Listed: 11 crystals that contain phosphorus, with their density of states near the Fermi level and formation energy from PBEsol calculations in VASP 6.6.1. No calculation is needed for the mean atomic mass, which follows from the formula.

\begin{tabular}{lrrrr}
\hline
crystal & structure & DOS within 0.2 eV of the Fermi level (states/eV per atom) & formation energy (eV/atom) & mean atomic mass (u) \\
\hline
Cd3BiP & Pmm2 & 0.24 & 0.1120 & 115.44 \\
In2SbP & P4/mmm & 0.57 & 0.0882 & 95.59 \\
Zn3GaAs2P & P-6m2 & 0.53 & 0.0167 & 63.81 \\
AlGaInP3 & I4mm & 0.30 & -0.1286 & 50.74 \\
MgAuP & P4/nmm & 0.11 & -0.2642 & 84.08 \\
Fe2P & P-62m & 1.14 & -0.5630 & 47.55 \\
NaLiFe2P2 & P4mm & 0.44 & -0.6073 & 33.93 \\
Ta2Mo2AsP3 & Cm & 0.32 & -0.7468 & 90.21 \\
Lu2BiP & P4/nmm & 0.20 & -0.8004 & 147.47 \\
Ba2P & R-3m & 0.66 & -0.8488 & 101.88 \\
BaMgPCl & P4/nmm & 0.14 & -1.2991 & 57.01 \\
\hline
\end{tabular}

In this table, density of states near the Fermi level and mean atomic mass show no clear relation. Density of states near the Fermi level: maximum 1.14 states/eV per atom (Fe2P), minimum 0.11 states/eV per atom (MgAuP).

Some of these crystals exist only on paper, and calculations of this kind do not show which of them can be made.